# Crystals that contain germanium: calculated band gap and mean nearest-neighbour distance

The table lists 9 crystals that contain germanium with their band gap and mean nearest-neighbour distance, calculated with r2SCAN in GPAW 26.7.0.

| crystal | structure | band gap (eV) | mean nearest-neighbour distance (Å) |
|---|---|---|---|
| Hf2SiGeTe8 | Pmmm | 0.00 | 2.7946 |
| GeN2 | Pa-3 | 2.96 | 1.6365 |
| PtGe2 | I4/mmm | 0.00 | 2.5665 |
| SiGe7Sn4 | P3m1 | 0.00 | 2.5257 |
| Ge5SnC6 | Cm | 1.68 | 1.9873 |
| KSrGeO3F | P-6m2 | 3.24 | 2.0326 |
| GeSe | wurtzite | 0.90 | 2.5588 |
| TaSi3Ge3C | P3m1 | 0.00 | 2.2245 |
| Si3Ge5 | P-43m | 0.63 | 2.4145 |

A larger mean nearest-neighbour distance tends to go with a smaller band gap in this table. The tendency does not hold for GeSe and TaSi3Ge3C. Although GeSe has the larger mean nearest-neighbour distance, 2.5588 Å compared with 2.2245 Å, its band gap of 0.90 eV is larger than the 0.00 eV of TaSi3Ge3C. A mean band gap of 0.16 eV holds for the 4 crystals that contain silicon, against 1.76 eV for the rest.